The table below lists the band gap and effective hole mass of 8 crystals that contain selenium. All values were calculated with PW91 in SIESTA 5.4.2. The crystal structures used in these calculations had previously been relaxed with r2SCAN.

```json
[
  {"crystal": "K2CdSe2O6", "structure": "R-3m", "band gap (eV)": 3.8, "hole mass (mₑ)": 5.8},
  {"crystal": "Na2CdSe2O6", "structure": "R-3m", "band gap (eV)": 3.7, "hole mass (mₑ)": 4.2},
  {"crystal": "Tl2CdSe2O6", "structure": "R-3m", "band gap (eV)": 3.0, "hole mass (mₑ)": 1.6},
  {"crystal": "Mg5HgSe2S4", "structure": "Cm", "band gap (eV)": 1.8, "hole mass (mₑ)": 0.6},
  {"crystal": "Mg4ZnHgSe2S4", "structure": "Cm", "band gap (eV)": 1.7, "hole mass (mₑ)": 0.6},
  {"crystal": "Mg3Zn2HgSe2S4", "structure": "Cm", "band gap (eV)": 1.5, "hole mass (mₑ)": 0.5},
  {"crystal": "MgZn4HgSe2S4", "structure": "Cm", "band gap (eV)": 1.2, "hole mass (mₑ)": 0.4},
  {"crystal": "ZnCd7Se8", "structure": "P3m1", "band gap (eV)": 0.7, "hole mass (mₑ)": 0.2}
]
```

The table shows a tendency for the effective hole mass to increase along with the band gap, such that crystals with a larger band gap mostly have a larger effective hole mass. The effective hole mass ranges from 0.2 mₑ for ZnCd7Se8 to 5.8 mₑ for K2CdSe2O6.

The band gaps given by PW91 are typically lower than those found by measurement.